Here are 9 point defects in crystals that contain sulfur. The columns show density of states near the Fermi level and defect formation energy. These are calculated values. The method is PBE+D3(BJ), and the program is GPAW.

```
crystal    crystal structure                                            defect  DOS within 0.4 eV of the Fermi level (states/eV per atom)  defect formation energy (eV)
TaW2MoS8                P3m1   S-on-W antisite (site 2 of 2), cell of 36 atoms                                                       0.24                          5.42
HfTeS                   P3m1                      Hf vacancy, cell of 26 atoms                                                       0.27                          4.62
NbSnS4                 P-3m1        S vacancy (next to 3 Nb), cell of 23 atoms                                                       0.28                          2.59
Sn2TeS3                 P3m1  S-on-Sn antisite (next to 6 S), cell of 24 atoms                                                       0.28                          2.89
ReMoSn2S8               P3m1         S vacancy (site 2 of 8), cell of 35 atoms                                                       0.33                          1.25
NbMo3S8                 Pmm2         S vacancy (site 4 of 4), cell of 23 atoms                                                       0.34                          3.47
ZrMo3S8                 Pmm2        Mo vacancy (site 1 of 3), cell of 23 atoms                                                       0.48                          6.21
Ta2Se3S                 P3m1       Ta vacancy (next to 6 Se), cell of 23 atoms                                                       0.52                          3.52
TaNbS4              P6_3/mmc                      Ta vacancy, cell of 35 atoms                                                       0.52                          5.62
```

The Mo vacancy in ZrMo3S8 has the highest defect formation energy in the table, at 6.21 eV. The S vacancy in ReMoSn2S8 has the lowest, at 1.25 eV. The density of states near the Fermi level and the defect formation energy show no clear relation in this table. Group the crystals by whether they contain tin. The 3 that do average 2.24 eV in defect formation energy. The others average 4.81 eV. The defect energies are for neutral defects. The reference for exchanged atoms is the pure elements.